## Worked example with films that contain sulfur and their surface energy, band gap and electron affinity

In this example we computed the surface energy, band gap and electron affinity of 20 films that contain sulfur. Every calculation used PBEsol and was run in Quantum ESPRESSO.

```json
[
  {"crystal": "InCuTeS(11-20)", "crystal structure": "R3m", "film": "8.4 Å", "surface energy (J/m²)": 0.3, "band gap (eV)": 0.2, "electron affinity (eV)": 4.68},
  {"crystal": "GeSnTeS(11-20)", "crystal structure": "R3m", "film": "6.2 Å", "surface energy (J/m²)": 0.4, "band gap (eV)": 0.3, "electron affinity (eV)": 4.17},
  {"crystal": "Ge4SnTe4S(11-20)", "crystal structure": "R3m", "film": "6.3 Å", "surface energy (J/m²)": 0.4, "band gap (eV)": 0.4, "electron affinity (eV)": 4.33},
  {"crystal": "Zn2SO(110)", "crystal structure": "P4/mmm", "film": "9.5 Å", "surface energy (J/m²)": -0.1, "band gap (eV)": 0.6, "electron affinity (eV)": 4.90},
  {"crystal": "Ge5Te2Se2S(11-20)", "crystal structure": "R3m", "film": "8.0 Å", "surface energy (J/m²)": 0.3, "band gap (eV)": 0.6, "electron affinity (eV)": 4.13},
  {"crystal": "Ge4TeSeS2(010)", "crystal structure": "Cm", "film": "7.9 Å", "surface energy (J/m²)": 0.3, "band gap (eV)": 0.7, "electron affinity (eV)": 4.11},
  {"crystal": "CdHgS2(10-10)", "crystal structure": "P6_3mc", "film": "7.2 Å", "surface energy (J/m²)": 0.3, "band gap (eV)": 0.8, "electron affinity (eV)": 4.90},
  {"crystal": "CdHgSeS(11-20)", "crystal structure": "R3m", "film": "8.5 Å", "surface energy (J/m²)": 0.3, "band gap (eV)": 1.0, "electron affinity (eV)": 4.64},
  {"crystal": "ZrS2(001)", "crystal structure": "P2_1/c", "film": "12.4 Å", "surface energy (J/m²)": 0.9, "band gap (eV)": 1.0, "electron affinity (eV)": 4.46},
  {"crystal": "ZnHgSeS(11-20)", "crystal structure": "P3m1", "film": "10.1 Å", "surface energy (J/m²)": 0.2, "band gap (eV)": 1.0, "electron affinity (eV)": 4.62},
  {"crystal": "GaCu2BS4(100)", "crystal structure": "I-4", "film": "7.6 Å", "surface energy (J/m²)": 1.1, "band gap (eV)": 1.2, "electron affinity (eV)": 4.17},
  {"crystal": "Be2Cd3TeS4(100)", "crystal structure": "I-4m2", "film": "3.9 Å", "surface energy (J/m²)": 0.3, "band gap (eV)": 1.3, "electron affinity (eV)": 3.14},
  {"crystal": "Zn5TeSeS3(010)", "crystal structure": "Imm2", "film": "5.9 Å", "surface energy (J/m²)": 0.5, "band gap (eV)": 1.4, "electron affinity (eV)": 3.75},
  {"crystal": "Mg2SeS(11-20)", "crystal structure": "R-3m", "film": "7.5 Å", "surface energy (J/m²)": 0.8, "band gap (eV)": 1.5, "electron affinity (eV)": 3.65},
  {"crystal": "GeS2(110)", "crystal structure": "I-42d", "film": "7.9 Å", "surface energy (J/m²)": 0.6, "band gap (eV)": 1.9, "electron affinity (eV)": 4.68},
  {"crystal": "MgZnHgS3(11-20)", "crystal structure": "P3m1", "film": "6.0 Å", "surface energy (J/m²)": 0.4, "band gap (eV)": 1.9, "electron affinity (eV)": 3.98},
  {"crystal": "BaZnSO(100)", "crystal structure": "Cmcm", "film": "7.8 Å", "surface energy (J/m²)": 0.8, "band gap (eV)": 2.0, "electron affinity (eV)": 2.56},
  {"crystal": "Zn3BeSeS3(11-20)", "crystal structure": "R3m", "film": "7.5 Å", "surface energy (J/m²)": 0.4, "band gap (eV)": 2.6, "electron affinity (eV)": 3.41},
  {"crystal": "MgZnSeS(11-20)", "crystal structure": "P3m1", "film": "4.0 Å", "surface energy (J/m²)": 0.4, "band gap (eV)": 3.1, "electron affinity (eV)": 3.28},
  {"crystal": "CsSO2F(010)", "crystal structure": "Pnma", "film": "12.6 Å", "surface energy (J/m²)": 0.2, "band gap (eV)": 4.2, "electron affinity (eV)": 2.15}
]
```

The band gap and the electron affinity tended to move in opposite directions. Crystals whose band gap was larger mostly had an electron affinity that was smaller. The trend did not hold for every pair. GeS2(110) had the larger band gap (1.9 eV against 0.7 eV), yet its electron affinity (4.68 eV) was larger than that of Ge4TeSeS2(010) (4.11 eV). The mean band gap was 0.7 eV for the 7 crystals that contain tellurium and 1.8 eV for all the others.